The table lists ionisation energy, band gap and electron affinity for 6 films with (11-20) faces. I calculated every value with SCAN, running VASP. Before these calculations, I relaxed the structures with PBE.

\begin{tabular}{lrrrrr}
\hline
crystal & crystal structure & film & ionisation energy (eV) & band gap (eV) & electron affinity (eV) \\
\hline
ZnCdBrN(11-20) & R3m & 5.2 Å & 5.17 & 0.9 & 4.313 \\
AlInBiSb(11-20) & R3m & 4.6 Å & 4.93 & 1.1 & 3.831 \\
ScAlN2(11-20) & R-3m & 9.2 Å & 3.94 & 1.3 & 2.595 \\
Mg4TeSe3(11-20) & R3m & 10.8 Å & 5.94 & 2.7 & 3.261 \\
BN(11-20) & wurtzite & 5.1 Å & 6.86 & 4.5 & 2.371 \\
KBrO3(11-20) & R3m & 12.1 Å & 6.89 & 4.6 & 2.334 \\
\hline
\end{tabular}

In terms of band gap, the range runs from 0.9 eV for ZnCdBrN(11-20) up to 4.6 eV for KBrO3(11-20). There is a tendency for a larger band gap to come with a smaller electron affinity. Compare Mg4TeSe3(11-20) with ScAlN2(11-20). The band gap of Mg4TeSe3(11-20) is larger (2.7 eV against 1.3 eV), and still its electron affinity of 3.261 eV is larger than that of ScAlN2(11-20), which is 2.595 eV.